Crystals of space group P3m1: density and mean nearest-neighbour distance

Density and mean nearest-neighbour distance were calculated for 16 crystals of space group P3m1 with PBEsol in Quantum ESPRESSO and are collected below. Mean atomic mass is not a calculated result. It follows from the formula. Whether every crystal listed here can be synthesized is not settled by calculations of this kind, and some are known only on paper.

```
crystal,mean atomic mass (u),density (g/cm³),mean nearest-neighbour distance (Å)
AlTlPt4P3I3,123.78,9.6,2.51
Co3PdPt2,112.23,14.4,2.53
Cd3Te2Se,111.90,5.8,2.73
ZnCd2Te2Se,104.06,5.7,2.64
Cd4TeSe3,101.77,5.7,2.66
AlCuPt,95.20,11.5,2.54
VW7N8,90.62,15.3,2.13
YAgSe2,88.68,5.8,2.64
AlIn5Cu3,87.97,7.5,2.63
Ni6Pt2Si3Ge,74.93,10.4,2.37
Cu2IF,68.25,6.2,2.22
Ga3InAsP3,61.48,4.6,2.39
NbVC,51.95,7.1,2.08
ScBAs2,51.40,4.8,2.21
Si3Sn,50.74,3.6,2.41
Nb4VRuN6,50.64,8.4,2.13
```

In most rows a higher mean atomic mass goes with a larger mean nearest-neighbour distance. Exception: VW7N8 has the higher mean atomic mass (90.62 u vs 50.74 u for Si3Sn), but its mean nearest-neighbour distance is smaller (2.13 Å vs 2.41 Å).

Another exception: the mean atomic mass of AlTlPt4P3I3 is higher than that of YAgSe2 (123.78 u vs. 88.68 u), yet the mean nearest-neighbour distance of AlTlPt4P3I3 is smaller (2.51 Å vs. 2.64 Å). The largest mean nearest-neighbour distance belongs to Cd3Te2Se (2.73 Å) and the smallest to NbVC (2.08 Å).